We look at 13 crystals that contain tantalum in this table. The columns hold the volume per atom and net spin moment per atom. Every value was calculated with VASP using PBEsol.

```
crystal	volume per atom (Å³)	net moment per atom (μB)
Ti2TaRuO8 (Pmmm)	10.8	0.09
Ta2VRu3Si3 (Amm2)	14.1	0.04
TaAl2Co (Fmmm)	14.4	0.00
TaMn2 (P6_3/mmc)	12.7	0.07
TaVCo6 (Cmme)	11.2	0.51
TiTaV2O8 (P2/m)	10.5	0.25
HfTi2TaO8 (Cmmm)	11.3	0.08
TiTaCrN3 (P-3m1)	9.5	0.33
Ti2Ta (cubic Laves)	16.8	0.49
Ta3NbCr2N6 (P3)	10.5	0.18
Ta2NiO6 (Cmmm)	11.2	0.22
Ba2TaFeO6 (Fm-3m)	13.3	0.50
TaVO4 (Pmma)	17.8	0.33
```

For TaVCo6 the net spin moment per atom is 0.51 μB. No crystal in the table goes above that. For TaAl2Co it is 0.00 μB, and none goes below. Now compare volume per atom and net spin moment per atom. In this table there is no clear relation between them.